# Volume per atom, density and density of states near the Fermi level of crystals of two elements

We calculated volume per atom, density and density of states near the Fermi level for 14 crystals of two elements. The method was PBEsol, and the program was Quantum ESPRESSO. The mean atomic mass column is derived from the formula alone.

| crystal | structure | volume per atom (Å³) | density (g/cm³) | mean atomic mass (u) | DOS within 0.2 eV of the Fermi level (states/eV per atom) |
|---|---|---|---|---|---|
| MoSi2 | I4/mmm | 13.25 | 6.36 | 50.71 | 0.09 |
| GaAu5 | R32 | 16.80 | 17.38 | 175.76 | 0.33 |
| Al3Ni | P-6m2 | 14.18 | 4.09 | 34.91 | 0.41 |
| Li3Cd | Fm-3m | 17.74 | 3.12 | 33.31 | 0.45 |
| BiP | WC type | 24.19 | 8.24 | 119.98 | 0.48 |
| NiHg3 | Cu3Au type | 18.06 | 15.18 | 165.12 | 0.48 |
| MoC | zinc blende | 12.52 | 7.16 | 53.98 | 0.60 |
| BaCd | CsCl type | 35.77 | 5.80 | 124.87 | 0.72 |
| Re3Si | Pm-3n | 14.06 | 17.32 | 146.68 | 0.87 |
| Mn3Fe4 | R-3m | 10.72 | 8.59 | 55.46 | 1.07 |
| Ti2N | CdI2 type | 12.08 | 5.03 | 36.58 | 1.08 |
| Co3Pd | Fm-3m | 11.80 | 9.97 | 70.80 | 1.10 |
| TiW | P2_1/m | 15.72 | 12.24 | 115.85 | 1.18 |
| ZrPb | CsCl type | 22.99 | 10.78 | 149.21 | 1.42 |

- Sorting by the mean atomic mass roughly sorts the crystals by the density as well, in the same direction.
- One exception involves BaCd and Mn3Fe4. Of the two, BaCd has the higher mean atomic mass, 124.87 u to 55.46 u. Its density, at 5.80 g/cm³, is lower than the 8.59 g/cm³ of Mn3Fe4.
- BaCd is less dense than Mn3Fe4, although its atoms are heavier. Its atoms take up more room, with 35.77 Å³ per atom against 10.72 Å³. Density is mean atomic mass over volume per atom, so the larger volume accounts for the difference.
- A similar mean atomic mass does not mean a similar density. Re3Si and ZrPb have 146.68 u and 149.21 u, but 17.32 g/cm³ and 10.78 g/cm³.
- For the density, Li3Cd marks the low end of the table and GaAu5 the high end.